## The longitudinal speed of sound and elastic constant C44 of crystals of space group R-3m that contain carbon

The following table contains the longitudinal speed of sound and elastic constant C44 of 9 crystals of space group R-3m that contain carbon. These values were obtained by calculation with PBEsol, run in the unnamed plane-wave code.

\begin{tabular}{lrr}
\hline
crystal & longitudinal speed of sound (km/s) & C44 (GPa) \\
\hline
ScNbC2 & 9.0 & 179.7 \\
TaAlC2 & 7.0 & 102.0 \\
Zr5Al2C3 & 7.1 & 100.8 \\
Ga4C3 & 6.8 & 90.0 \\
TiAlC2 & 9.3 & 86.9 \\
V2GaC & 6.9 & 72.2 \\
In4C3 & 5.1 & 53.5 \\
MgSn3C4N8 & 5.2 & 20.3 \\
Y2C & 4.6 & 11.5 \\
\hline
\end{tabular}

The longitudinal speed of sound and the elastic constant C44 generally rose together: a higher longitudinal speed of sound mostly went with a higher elastic constant C44. Compared with TaAlC2, TiAlC2 had a higher longitudinal speed of sound, 9.3 km/s against 7.0 km/s, and yet a lower elastic constant C44, 86.9 GPa against 102.0 GPa, contrary to the tendency.